Using VASP 6.6.1 with optB88-vdW, we calculated the density and mean nearest-neighbour distance for 11 crystals of space group R3m that contain selenium. The table shows what came out. The mean atomic mass simply follows from each formula and does not come from the calculations.

```json
[
  {"crystal": "MgHgTeSe", "density (g/cm³)": 5.68, "mean atomic mass (u)": 107.9, "mean nearest-neighbour distance (Å)": 2.711},
  {"crystal": "GaSe", "density (g/cm³)": 4.87, "mean atomic mass (u)": 74.3, "mean nearest-neighbour distance (Å)": 2.479},
  {"crystal": "Al2TeSe", "density (g/cm³)": 3.78, "mean atomic mass (u)": 65.1, "mean nearest-neighbour distance (Å)": 2.571},
  {"crystal": "CoPtSeO", "density (g/cm³)": 10.19, "mean atomic mass (u)": 87.2, "mean nearest-neighbour distance (Å)": 2.076},
  {"crystal": "ZnInAsSe", "density (g/cm³)": 5.20, "mean atomic mass (u)": 83.5, "mean nearest-neighbour distance (Å)": 2.525},
  {"crystal": "ZnBiAsSe", "density (g/cm³)": 5.94, "mean atomic mass (u)": 107.1, "mean nearest-neighbour distance (Å)": 2.575},
  {"crystal": "In2TeSe", "density (g/cm³)": 5.40, "mean atomic mass (u)": 109.1, "mean nearest-neighbour distance (Å)": 2.781},
  {"crystal": "ZnTlAsSe", "density (g/cm³)": 6.31, "mean atomic mass (u)": 105.9, "mean nearest-neighbour distance (Å)": 2.549},
  {"crystal": "Ga2TeSe", "density (g/cm³)": 5.07, "mean atomic mass (u)": 86.5, "mean nearest-neighbour distance (Å)": 2.533},
  {"crystal": "AlCuSe2", "density (g/cm³)": 4.59, "mean atomic mass (u)": 62.1, "mean nearest-neighbour distance (Å)": 2.390},
  {"crystal": "ScZnAsSe", "density (g/cm³)": 4.20, "mean atomic mass (u)": 66.1, "mean nearest-neighbour distance (Å)": 2.513}
]
```

- The density spans from 3.78 g/cm³ for Al2TeSe to 10.19 g/cm³ for CoPtSeO.
- Crystals with a higher density mostly have a higher mean atomic mass as well.
- CoPtSeO and In2TeSe go against this. Although CoPtSeO has the higher density of the two, 10.19 g/cm³ against 5.40 g/cm³, its mean atomic mass is lower, 87.2 u against 109.1 u.
- It may seem odd that In2TeSe is less dense than CoPtSeO while its atoms are heavier. The explanation is the volume per atom, which is 33.565 Å³ for In2TeSe and 14.217 Å³ for CoPtSeO. Because density is the mean atomic mass divided by this volume, the larger room per atom decides the comparison.
- The series Al2TeSe 3.78 g/cm³, Ga2TeSe 5.07 g/cm³, In2TeSe 5.40 g/cm³ swaps one element for the next one down its group, and each step raises the density.